Below are 18 crystals of space group P-3m1. The density and volume per atom shown for them are rev-vdW-DF2 results from VASP. Keep in mind that the mean atomic mass is not computed. It is fixed by the formula.

\begin{tabular}{lrrr}
\hline
crystal & density (g/cm³) & mean atomic mass (u) & volume per atom (Å³) \\
\hline
MoO2 & 6.12 & 42.6 & 11.6 \\
NbSiC2 & 5.11 & 36.3 & 11.8 \\
Ga2Ge2O5 & 5.66 & 40.5 & 11.9 \\
Ge2As2O5 & 5.25 & 41.7 & 13.2 \\
BeSe & 3.98 & 44.0 & 18.4 \\
HfVS4 & 5.06 & 59.6 & 19.6 \\
GaCI & 5.80 & 69.5 & 19.9 \\
Mo3Te2Se4 & 7.21 & 95.4 & 22.0 \\
PtSn4S10 & 4.98 & 66.0 & 22.0 \\
HfPtSe2S2 & 7.43 & 99.3 & 22.2 \\
Sc2GeSb2S7 & 3.90 & 52.5 & 22.4 \\
GeSb4S4 & 5.12 & 76.4 & 24.8 \\
PdReTe4 & 8.80 & 133.8 & 25.3 \\
GeSb4Se4 & 5.98 & 97.3 & 27.0 \\
Sb2Se3 & 5.74 & 96.1 & 27.8 \\
In4Se3S & 5.17 & 91.0 & 29.2 \\
InGe2SbTe5 & 6.29 & 113.3 & 29.9 \\
GeSb4Te4 & 6.36 & 118.9 & 31.1 \\
\hline
\end{tabular}

The mean atomic mass and the density tend to move together. A higher mean atomic mass usually comes with a higher density. There can be exceptions. Compare PtSn4S10 with Ga2Ge2O5. The mean atomic mass is 66.0 u for PtSn4S10 and 40.5 u for Ga2Ge2O5. The density is 4.98 g/cm³ for PtSn4S10 and 5.66 g/cm³ for Ga2Ge2O5. So here the trend breaks, since the density of PtSn4S10 is lower. Here PtSn4S10 loses to Ga2Ge2O5 in density. Its atoms are heavier, so that cannot be it. Its atoms take more room, at 22.0 Å³ each against 11.9 Å³. Since density is mean atomic mass over volume per atom, that settles it. One more exception involves GeSb4S4 and MoO2. On mean atomic mass, GeSb4S4 is ahead with the higher value: 76.4 u against 42.6 u. On density, though, GeSb4S4 comes out lower: 5.12 g/cm³ against 6.12 g/cm³. Density is mean atomic mass over volume per atom. GeSb4S4 has the heavier atoms. But its volume per atom is 24.8 Å³, against 11.6 Å³ for MoO2. That difference is big enough to make GeSb4S4 less dense than MoO2.